Below are 10 crystals of the CsCl type with their elastic constant C44 and lattice parameter a. All values were calculated with PET-MAD-S 1.6 using UPET.

```
crystal  C44 (GPa)   a (Å)
KBr              3  3.9848
LaIn            27  3.9372
LaHg            24  3.9001
YCu             31  3.4641
ZnIn             4  3.4317
CdAu            35  3.3521
MgPd            60  3.1543
LiAu            39  3.1070
AlNi           131  2.8629
ZnNi           118  2.8458
```

As a tendency, a higher elastic constant C44 goes with a smaller lattice parameter a. Compare LaIn with ZnIn: the elastic constant C44 is 27 GPa against 4 GPa, so higher for LaIn, while the lattice parameter a of LaIn is larger, 3.9372 Å against 3.4317 Å. The elastic constant C44 of AlNi is the highest in the table, at 131 GPa, and that of KBr the lowest, at 3 GPa.